### Computed net spin moments per atom for crystals of space group P6_3mc

For 8 crystals of space group P6_3mc, we calculated the net spin moments per atom. The calculations used r2SCAN and were carried out in VASP. Before these calculations, the structures had already been relaxed with PBE+U. No calculation was needed for the mean atomic mass. The chemical formula fixes it.

```
crystal     mean atomic mass (u)  net moment per atom (μB)
Cs3K3FeO4                     58                       0.0
Ba3Fe2TeO9                    53                       0.0
Na3CoAg3O4                    47                       0.0
Cs3K3CoO4                     58                       0.0
K2MnF6                        27                       0.3
Na6MnO4                       23                       0.5
Mn3NiAg2O8                    41                       0.8
ScMn4O8                       30                       1.2
```

The net spin moment per atom and the mean atomic mass mostly pull in opposite directions. A larger net spin moment per atom usually comes with a lower mean atomic mass. Mn3NiAg2O8 and K2MnF6 go against this tendency. Mn3NiAg2O8 has the larger net spin moment per atom, 0.8 μB against 0.3 μB. Yet its mean atomic mass is higher, 41 u against 27 u.